Mean nearest-neighbour distance and density of crystals that contain niobium

Listed: mean nearest-neighbour distance and density of 10 crystals that contain niobium, computed with PBEsol in VASP. The mean atomic mass is not a calculated result. It follows from the formula.

| crystal | structure | mean nearest-neighbour distance (Å) | density (g/cm³) | mean atomic mass (u) |
|---|---|---|---|---|
| NbCu3S4 | P-43m | 2.316 | 4.28 | 51.5 |
| CsNb2BiO7 | P4/mmm | 2.104 | 6.27 | 58.2 |
| TiNbMo2 | Cmmm | 2.688 | 8.72 | 83.2 |
| HfTaNbN3 | P3m1 | 2.196 | 12.72 | 82.4 |
| Ta3NbN4 | C2/c | 2.191 | 13.73 | 86.5 |
| TaNb2W3 | Amm2 | 2.740 | 15.41 | 153.0 |
| Nb2SnC | P6_3/mmc | 2.379 | 8.46 | 79.1 |
| TaNb5N6 | Amm2 | 2.211 | 9.48 | 60.8 |
| Li4LaNbN4 | P2/m | 2.036 | 4.73 | 31.6 |
| Nb2AlCN2 | I4mm | 2.098 | 6.91 | 42.1 |

A higher mean atomic mass mostly goes with a larger mean nearest-neighbour distance here. Compare Ta3NbN4 (mean atomic mass 86.5 u, mean nearest-neighbour distance 2.191 Å) with NbCu3S4 (mean atomic mass 51.5 u, mean nearest-neighbour distance 2.316 Å). Ta3NbN4 has the higher mean atomic mass, yet the smaller mean nearest-neighbour distance. At 2.740 Å, the mean nearest-neighbour distance of TaNb2W3 is the largest in the table. The smallest is that of Li4LaNbN4, at 2.036 Å.